This section records the mean nearest-neighbour distance, electron affinity and band gap calculated for 18 films with (110) faces. All values came from r2SCAN calculations carried out in the unnamed code.

| crystal | crystal structure | film | mean nearest-neighbour distance (Å) | electron affinity (eV) | band gap (eV) |
|---|---|---|---|---|---|
| Ag2O3(110) | Fdd2 | 12.1 Å | 1.9845 | 6.1 | 0.23 |
| In2SbAs(110) | I-42d | 6.7 Å | 2.6824 | 4.4 | 0.54 |
| HgTe(110) | zinc blende | 14.0 Å | 2.7767 | 4.5 | 0.59 |
| InSb(110) | zinc blende | 14.1 Å | 2.8258 | 3.9 | 0.80 |
| AlGaInP3(110) | C222_1 | 10.6 Å | 2.3710 | 4.2 | 0.91 |
| HgZnTe2(110) | I-42d | 6.7 Å | 2.6440 | 3.8 | 1.54 |
| ZnBeTe2(110) | I-42d | 6.2 Å | 2.4432 | 3.8 | 1.85 |
| MgZnO2(110) | P4/mmm | 8.5 Å | 2.1063 | 2.7 | 1.87 |
| SnPbO3(110) | Cmcm | 6.2 Å | 2.0734 | 3.4 | 2.16 |
| AlAgSe2(110) | I-42d | 8.5 Å | 2.4119 | 3.8 | 2.19 |
| Ba2Sn3O8(110) | C2/m | 11.4 Å | 2.1174 | 2.5 | 2.56 |
| MgZnTe2(110) | I-42d | 11.1 Å | 2.6506 | 3.2 | 2.57 |
| SiS2(110) | I-42d | 9.7 Å | 2.0798 | 4.2 | 2.80 |
| Ba2YNbO6(110) | Fm-3m | 11.9 Å | 2.1557 | 2.4 | 2.97 |
| BeSe(110) | zinc blende | 3.7 Å | 2.1294 | 2.6 | 4.03 |
| HfO2(110) | P2_1/c | 10.8 Å | 2.0318 | 1.7 | 4.43 |
| Cs4TlCl5(110) | I4 | 15.1 Å | 3.2914 | 0.6 | 4.59 |
| SrF2(110) | fluorite | 4.1 Å | 2.3736 | 0.7 | 6.65 |

Crystals with a larger electron affinity tended to have a smaller band gap. This tendency did not hold for SiS2(110) and MgZnO2(110). Although SiS2(110) had the larger electron affinity (4.2 eV against 2.7 eV), its band gap of 2.80 eV was larger than the 1.87 eV of MgZnO2(110). The band gap ranged from 0.23 eV for Ag2O3(110) to 6.65 eV for SrF2(110). For the 3 crystals in the table that contain indium, the band gap averaged 0.75 eV. The remaining crystals averaged 2.74 eV.